**Crystals of three elements, with calculated density and volume per atom**

This table holds calculated density and volume per atom for 11 crystals of three elements. The method was PBE+TS, and the program VASP. The mean atomic mass in the table is not a result of the calculations. It follows directly from the chemical formula.

| crystal | density (g/cm³) | mean atomic mass (u) | volume per atom (Å³) |
|---|---|---|---|
| NaCrO2 (R-3m) | 4.6 | 26.7 | 9.63 |
| BPO4 (I-4) | 2.8 | 17.6 | 10.64 |
| BaTiO3 (P4mm) | 6.2 | 46.6 | 12.54 |
| YNi2P2 (I4/mmm) | 6.7 | 53.6 | 13.33 |
| Ti3AlC (Pm-3m) | 4.5 | 36.5 | 13.62 |
| NaCN (Imm2) | 2.0 | 16.3 | 13.79 |
| CaMn2P2 (P-3m1) | 4.5 | 42.4 | 15.73 |
| RbCdF3 (cubic perovskite) | 5.0 | 51.0 | 17.01 |
| SrAuSi3 (I4mm) | 6.6 | 73.8 | 18.69 |
| BiClO (P4/nmm) | 7.3 | 86.8 | 19.81 |
| Sr3SnO (Pm-3m) | 5.4 | 79.5 | 24.51 |

The data show that a larger volume per atom is usually found alongside a higher mean atomic mass. Against the tendency, BaTiO3 shows a higher mean atomic mass than NaCN (46.6 u against 16.3 u) together with a smaller volume per atom (12.54 Å³ against 13.79 Å³). The volume per atom ranges from 9.63 Å³ for NaCrO2 to 24.51 Å³ for Sr3SnO.